This section reports mean nearest-neighbour distance and band gap of 9 crystals that contain barium, computed with LDA in VASP 6.6.1. The column of mean atomic mass is included for reference and is determined by composition alone.

| crystal | structure | mean atomic mass (u) | mean nearest-neighbour distance (Å) | band gap (eV) |
|---|---|---|---|---|
| BaCaHf2O6 | I-42m | 63 | 2.16 | 4.089 |
| BaHf2PbO6 | I4mm | 80 | 2.16 | 3.422 |
| BaSrZnWO6 | F-43m | 57 | 2.11 | 2.695 |
| BaSrO2 | P-6m2 | 64 | 2.58 | 2.637 |
| Ba2TiSnO6 | Pmm2 | 54 | 2.12 | 2.261 |
| Ba2TiO4 | I4/mmm | 55 | 2.17 | 1.693 |
| BaSrZrPdO6 | F-43m | 52 | 2.14 | 1.356 |
| BaSrPb2O6 | P4/mmm | 74 | 2.28 | 0.000 |
| BaRh2As2 | I4/mmm | 99 | 2.61 | 0.000 |

The mean atomic mass and the mean nearest-neighbour distance broadly rise together: a higher mean atomic mass usually comes with a larger mean nearest-neighbour distance. The tendency does not hold for BaHf2PbO6 compared with BaSrO2. With a higher mean atomic mass (80 u, against 64 u for BaSrO2), BaHf2PbO6 has a smaller mean nearest-neighbour distance, 2.16 Å against 2.58 Å. In this table the mean nearest-neighbour distance is largest for BaRh2As2 and smallest for BaSrZnWO6, with values of 2.61 Å and 2.11 Å.